### A table of maximum gap near the Fermi level and change in volume per atom for point defects in crystals that contain silicon

I calculated the maximum gap near the Fermi level and change in volume per atom of 18 point defects in crystals that contain silicon with PBEsol. The program used was VASP 6.6.1. The results are collected in the table.

```
crystal,crystal structure,defect,max. gap near the Fermi level (eV),change in volume (%)
MgZnSi2O6,R3,"Ga-doped, cell of 40 atoms",3.5,1.7
SiGe5N8,R-3m,"B-doped, cell of 28 atoms",2.1,-3.4
Si3GeO8,C2/m,11.1% Al,3.9,1.3
Si3SnC4,P3m1,"Sb-doped, cell of 32 atoms",0.9,2.9
SiO2,C2,"H-doped, cell of 24 atoms",2.7,0.9
Si3N4,I-43d,12.5% C,2.6,2.3
HfSiC2,P3m1,25% N,0.5,-1.2
TiSi4C5,R3m,"P-doped, cell of 40 atoms",1.4,-0.4
Ge2SiN4,spinel,"In-doped, cell of 56 atoms",1.9,2.5
SiGeO4,C222_1,"V-doped, cell of 24 atoms",3.3,2.9
Si11Ge3,Imm2,4.55% B,0.3,-3.2
Si3GeC4,P3m1,16.7% In,0.5,5.9
SiC,wurtzite,5.56% Ga,2.1,1.0
SrSi6N8,Imm2,6.25% C,1.9,0.9
ZnSiN2,P3m1,"S-doped, +3.6% biaxial strain in the (0001) plane, cell of 36 atoms",0.4,1.4
Zr3Si3N8,R3,"Ge-doped, cell of 28 atoms",0.5,5.0
Si2SnO6,C2,"Bi-doped, cell of 36 atoms",2.2,1.3
Si4GeC5,I-4,"Ga-doped, cell of 40 atoms",1.4,0.2
```

I could not find a clear trend between the change in volume per atom and the maximum gap near the Fermi level in this table. The table spans values of the change in volume per atom from -3.4 % to 5.9 %. The top value is found for Si3GeC4 with 16.7% In. The bottom value is found for B-doped SiGe5N8.